## A table of mean nearest-neighbour distance, elastic constant C44 and maximum zone-centre phonon frequency without LO shift for crystals that contain oxygen

We calculated the mean nearest-neighbour distance, elastic constant C44 and maximum zone-centre phonon frequency without LO shift for 20 crystals that contain oxygen, using PBEsol in VASP 6.6.1, and collected the results in the table that follows.

```
crystal                   mean nearest-neighbour distance (Å)  C44 (GPa)  max. phonon at Γ, no LO shift (cm⁻¹)
Cu3IO (Pm-3m)                                          2.2514          3                                 313.5
Be4Te3O (P-43m)                                        2.0269         61                                 552.7
RbLiO (P4/nmm)                                         2.2858          6                                 563.2
Zn3CdO4 (R3m)                                          1.9858         18                                 568.1
CdPdO2 (P4/mmm)                                        2.1366         10                                 604.9
MgO (P4_2/mnm)                                         1.9544         45                                 608.2
ScInO3 (R32)                                           2.0962         70                                 610.9
MgScGaO4 (R3m)                                         1.9710         74                                 662.2
CuAgBi2O4 (P-6m2)                                      2.0338          7                                 669.5
SrWO3 (cubic perovskite)                               2.1511         49                                 675.9
Ba2YBiO6 (Fm-3m)                                       2.2891         60                                 713.4
Al2CO (R3m)                                            1.9153         70                                 767.3
SrHf2PbO6 (P4/mmm)                                     2.2160         77                                 789.1
Sr2TiPbO6 (Fm-3m)                                      2.1420         60                                 793.1
BaSrHfTiO6 (F-43m)                                     2.1538         99                                 814.7
Ca2ZrSnO6 (P4/mmm)                                     2.1909         67                                 817.0
Sr2InPO6 (Fm-3m)                                       1.9677         97                                 830.3
LuYAl2O6 (P4/mmm)                                      1.9762        149                                 838.8
Ta2Hg2O7 (Fd-3m)                                       2.0544         82                                 894.2
MgHfB2O6 (R-3)                                         1.5269         69                                1225.6
```

Looking across the table, a higher maximum zone-centre phonon frequency without LO shift tends to come with a higher elastic constant C44. Compare CuAgBi2O4 with Be4Te3O. The maximum zone-centre phonon frequency without LO shift is higher for CuAgBi2O4 (669.5 cm⁻¹ against 552.7 cm⁻¹), but the elastic constant C44 of CuAgBi2O4 is lower (7 GPa against 61 GPa). If you run down the column, LuYAl2O6 has the highest elastic constant C44 at 149 GPa, and Cu3IO has the lowest at 3 GPa. With maximum zone-centre phonon frequencies without LO shift of 662.2 cm⁻¹ and 669.5 cm⁻¹, MgScGaO4 and CuAgBi2O4 are practically level, while their elastic constants C44, 74 GPa and 7 GPa, differ clearly. Whether all of these crystals can be made is not something this kind of calculation shows, and some of them exist only on paper.